The table below lists the net spin moments per atom of 12 crystals that contain cobalt, calculated with WC in FLEUR. Before these calculations, all structures were relaxed using PBE. No calculation was needed for the mean atomic mass, which is obtained from the formula.

| crystal | net moment per atom (μB) | mean atomic mass (u) |
|---|---|---|
| MnFeCo3Ni3 (P4mm) | 1.48 | 58.0 |
| Co10NiPd (P3m1) | 1.46 | 62.9 |
| Co10NiIr (P3m1) | 1.44 | 70.0 |
| FeCoNiPd (P31m) | 1.37 | 70.0 |
| FeCo3Ni3Pd5 (P31m) | 1.01 | 78.4 |
| Co3Ni4Ag (P2/m) | 0.96 | 64.9 |
| Co3Ru (Cu3Au type) | 0.83 | 69.5 |
| MnCo2WP2 (Pmn2_1) | 0.57 | 69.8 |
| CoRu5 (P-3m1) | 0.19 | 94.0 |
| CoRhAs (Pnma) | 0.13 | 78.9 |
| CoF2 (rutile) | 0.00 | 32.3 |
| ZrCo2 (cubic Laves) | 0.00 | 69.7 |

For this set of crystals, the mean atomic mass neither rises nor falls consistently with the net spin moment per atom.